This table lists the net spin moment per atom and work function of 7 films that contain cobalt, as calculated with r2SCAN+rVV10 in the unnamed code. Relaxation of the structures had been done with PBEsol in advance.

| crystal | crystal structure | film | net moment per atom (μB) | work function (eV) |
|---|---|---|---|---|
| Co3B(001) | Pnma | 10.9 Å | 1.084 | 4.85 |
| CaCo2P2(100) | I4/mmm | 7.6 Å | 0.000 | 4.19 |
| Co2Cu(001) | P2/m | 12.1 Å | 1.229 | 5.02 |
| Co2Ni2Cu(10-11) | R-3m | 6.4 Å | 1.075 | 4.59 |
| CoCu5Pt(010) | Cm | 5.2 Å | 0.294 | 4.62 |
| Co4Pd2Pt(100) | – | 10 Å, Pt at the surface | 1.275 | 5.21 |
| MnCo2Si(110) | Heusler | 7.9 Å | 1.302 | 4.70 |

With 1.302 μB, MnCo2Si(110) has the largest net spin moment per atom listed, while CaCo2P2(100) has the smallest at 0.000 μB. Crystals with a larger work function mostly have a larger net spin moment per atom as well. Not every pair follows this. For Co2Cu(001), the work function is larger than for MnCo2Si(110) (5.02 eV against 4.70 eV), but the net spin moment per atom is smaller (1.229 μB against 1.302 μB). A similar work function does not imply a similar net spin moment per atom: Co2Ni2Cu(10-11) and CoCu5Pt(010) have 4.59 eV and 4.62 eV, but 1.075 μB and 0.294 μB.